### Crystals of space group P4/mmm: volume per atom and density

For this table we took 7 crystals of space group P4/mmm and ran PBE calculations in VASP to get their volume per atom and density. We did not compute the mean atomic mass. We just read it off the chemical formula.

\begin{tabular}{lrrr}
\hline
crystal & volume per atom (Å³) & density (g/cm³) & mean atomic mass (u) \\
\hline
TiPbO4 & 11.22 & 7.87 & 53.18 \\
Al5O3 & 12.14 & 3.13 & 22.86 \\
Nb2Br & 19.93 & 7.38 & 88.57 \\
NaYC & 23.54 & 2.91 & 41.30 \\
GaWTe3 & 25.52 & 8.28 & 127.27 \\
NaTe2 & 33.60 & 4.58 & 92.73 \\
SiTe5 & 34.10 & 5.41 & 111.01 \\
\hline
\end{tabular}

When we lined up volume per atom against mean atomic mass, the crystals with a larger volume per atom mostly had a higher mean atomic mass too, though not in every case. One exception was Al5O3 against TiPbO4. Al5O3 had the larger volume per atom (12.14 Å³ against 11.22 Å³), yet its mean atomic mass was lower, 22.86 u against 53.18 u. We grouped together the 3 crystals that contain tellurium. Their volume per atom averaged 31.07 Å³, while the other crystals averaged 16.71 Å³. Of all the crystals, SiTe5 had the largest volume per atom, 34.10 Å³, and TiPbO4 had the smallest volume per atom, 11.22 Å³. We kept in mind that PBE usually overestimates volumes slightly, so its densities run slightly low.